# Calculated density, volume per atom and formation energy for crystals that contain titanium

Here we compare density, volume per atom and formation energy for 7 crystals that contain titanium. The values come from calculations with rev-vdW-DF2, run in VASP 6.6.1.

| crystal | structure | density (g/cm³) | volume per atom (Å³) | formation energy (eV/atom) |
|---|---|---|---|---|
| TiSn2S6 | P-31m | 4.027 | 21.885 | -0.75 |
| Ti2TeSeS2 | P3m1 | 4.649 | 21.814 | -1.08 |
| Ti4TeSe4S3 | P3m1 | 4.708 | 21.487 | -1.09 |
| Ti2SbP2 | P6_3/mmc | 4.734 | 19.606 | -0.44 |
| TiSe3 | P2_1/m | 5.540 | 21.340 | -0.86 |
| ZrTiTeSe3 | P2_1/m | 5.712 | 24.401 | -1.11 |
| Ti2CuMo | P4/mmm | 7.060 | 15.008 | -0.15 |

Of all the crystals here, ZrTiTeSe3 has the largest volume per atom. Its value is 24.401 Å³. The smallest volume per atom is that of Ti2CuMo, 15.008 Å³. There is a tendency here. Crystals with a larger volume per atom mostly show a lower formation energy. One exception is TiSn2S6 compared with Ti4TeSe4S3. The volume per atom of TiSn2S6 is larger (21.885 Å³ against 21.487 Å³). Its formation energy, -0.75 eV/atom, is still higher than the -1.09 eV/atom of Ti4TeSe4S3. Of the crystals listed, 4 contain selenium. On average their volume per atom is 22.261 Å³, against 18.833 Å³ for the rest.